I ran PET-OMat-S calculations in UPET for 11 crystals of space group P6_3/mmc, and the table collects the resulting volume per atom, elastic constant C44 and elastic constant C11.

```
crystal   volume per atom (Å³)  C44 (GPa)  C11 (GPa)
La2Ge                     28.4         28      70.54
Ti2GaFe3                  13.2         43     285.74
Ti3CrC2                   12.1         76     358.78
LiTi2                     16.3         35     111.79
ScIn3C3                   15.8         56     225.39
Li9Si4                    14.9         24      80.64
Pd2Si                     14.4         56     212.30
NaNbO2                    11.5         45     343.31
TaRuN2                    10.4        185     496.08
Ac3Ge                     35.1         16      43.42
Ti2AlSn                   18.7         36      82.32
```

If I sort the table by volume per atom, Ac3Ge comes out on top at 35.1 Å³ and TaRuN2 at the bottom at 10.4 Å³. As a rule of thumb, the elastic constant C11 and the volume per atom pull in opposite directions here: where the elastic constant C11 is higher, the volume per atom tends to be smaller. LiTi2 and Li9Si4 break the pattern. With 111.79 GPa, LiTi2 has the higher elastic constant C11 (against 80.64 GPa for Li9Si4), while its volume per atom of 16.3 Å³ is larger than the 14.9 Å³ of Li9Si4.